This table gives Poisson's ratio, elastic constant C44 and elastic constant C12 for 9 crystals that contain aluminium. The values are not measured. They were calculated with MACE-MPA-0, using MACE 0.3.16.

| crystal | structure | Poisson's ratio | C44 (GPa) | C12 (GPa) |
|---|---|---|---|---|
| SrZnAl2As | P3m1 | 0.399 | 5.74 | 29.31 |
| Al3AsP2 | I-4m2 | 0.304 | 58.04 | 44.90 |
| AlCu | NiAs type | 0.307 | 54.21 | 81.48 |
| Ti3Al | Fm-3m | 0.367 | 73.04 | 113.25 |
| LiAlPb2O6 | P-31m | 0.301 | 50.61 | 115.69 |
| AlCo3C | Pm-3m | 0.301 | 75.03 | 116.02 |
| Al6WO12 | R-3 | 0.286 | 134.94 | 119.71 |
| MnAlFe2 | Heusler | 0.289 | 140.86 | 149.41 |
| Al2Os6C | P4/mmm | 0.387 | 84.56 | 204.69 |

In general, the elastic constant C44 is higher where the elastic constant C12 is higher, although there are exceptions. LiAlPb2O6 and Al3AsP2 do not follow this tendency. LiAlPb2O6 has the higher elastic constant C12 (115.69 GPa against 44.90 GPa), but its elastic constant C44 is lower (50.61 GPa against 58.04 GPa). Al2Os6C has the highest elastic constant C12, 204.69 GPa. SrZnAl2As has the lowest, 29.31 GPa.